Computed lattice parameter a and basal-plane Drude plasma energy of selected crystals of space group I4/mmm that contain silicon

The table lists the lattice parameter a and basal-plane Drude plasma energy of 8 crystals of space group I4/mmm that contain silicon, calculated with PBEsol in VASP.

\begin{tabular}{lrr}
\hline
crystal & a (Å) & basal-plane Drude plasma energy (eV) \\
\hline
BaSi4 & 4.46 & 7.49 \\
CaAu2Si2 & 4.31 & 5.40 \\
CaPd2Si2 & 4.17 & 5.20 \\
LaCu2Si2 & 4.10 & 4.96 \\
LaNi2Si2 & 4.08 & 4.26 \\
YNi2Si2 & 3.93 & 4.51 \\
YFe2Si2 & 3.92 & 3.40 \\
ScNi2Si2 & 3.78 & 4.44 \\
\hline
\end{tabular}

The data show a general trend of lattice parameter a rising with basal-plane Drude plasma energy. For YNi2Si2 and LaNi2Si2 the trend does not hold: YNi2Si2 has the higher basal-plane Drude plasma energy (4.51 eV, 4.26 eV for LaNi2Si2), and its lattice parameter a of 3.93 Å is smaller than the 4.08 Å of LaNi2Si2. BaSi4 has the highest basal-plane Drude plasma energy in the table (7.49 eV), and YFe2Si2 has the lowest basal-plane Drude plasma energy (3.40 eV). Moving down the group, the basal-plane Drude plasma energy varies non-monotonically (ScNi2Si2 4.44 eV, YNi2Si2 4.51 eV, LaNi2Si2 4.26 eV).